Comparing band gap, surface energy and ionisation energy across films that contain phosphorus

We calculated the band gap, surface energy and ionisation energy of 18 films that contain phosphorus with PBEsol. The calculations were run in VASP 6.6.1. The results are in the table.

| crystal | crystal structure | film | band gap (eV) | surface energy (J/m²) | ionisation energy (eV) |
|---|---|---|---|---|---|
| AlGa2As2P(010) | Cm | 4.0 Å | 1.7 | 0.64 | 5.5 |
| GaInBP3(11-20) | P3m1 | 7.5 Å | 0.9 | 0.41 | 5.1 |
| AlGa3InP5(11-20) | R3m | 7.8 Å | 1.2 | 0.80 | 5.4 |
| In3As2P(11-20) | P3m1 | 4.3 Å | 1.6 | 0.48 | 5.2 |
| Ge2PNO(010) | Cc | 9.3 Å | 1.2 | 0.93 | 5.7 |
| Al3GaP4(010) | Cm | 7.7 Å | 1.8 | 0.86 | 5.8 |
| Al2BAsP2(100) | Imm2 | 7.3 Å | 0.9 | 0.95 | 5.6 |
| AlGaIn2As3P(010) | Cm | 8.2 Å | 1.1 | 0.65 | 5.2 |
| Al2InP3(100) | Imm2 | 4.0 Å | 2.1 | 0.72 | 5.8 |
| LiMnPO4(100) | I-4 | 12.1 Å | 1.6 | 0.62 | 5.5 |
| BeGeAsP(11-20) | R3m | 7.5 Å | 0.3 | 0.89 | 5.1 |
| AlIn3As2P2(010) | Cm | 8.3 Å | 1.2 | 0.63 | 5.2 |
| Al4SbP3(11-20) | R3m | 8.0 Å | 0.8 | 0.74 | 5.2 |
| CaZn2P2(10-11) | P-3m1 | 6.1 Å | 0.9 | 1.03 | 4.8 |
| RbTiPBr2(11-20) | P-6m2 | 4.2 Å | 0.6 | 0.21 | 3.5 |
| ZnIn4P4S(11-20) | R3m | 8.2 Å | 1.3 | 0.61 | 5.3 |
| AlBPN(11-20) | R3m | 6.3 Å | 1.3 | 1.63 | 5.3 |
| ZnSnP2(110) | I-42d | 7.9 Å | 0.6 | 0.79 | 5.2 |

There is a trend in the table. Crystals with a higher ionisation energy tend to have a larger band gap. Al2BAsP2(100) and In3As2P(11-20) go against this trend. The ionisation energy of Al2BAsP2(100) is higher (5.6 eV against 5.2 eV). But its band gap is smaller (0.9 eV against 1.6 eV). Al2InP3(100) has the largest band gap in the table, at 2.1 eV. BeGeAsP(11-20) has the smallest band gap, at 0.3 eV.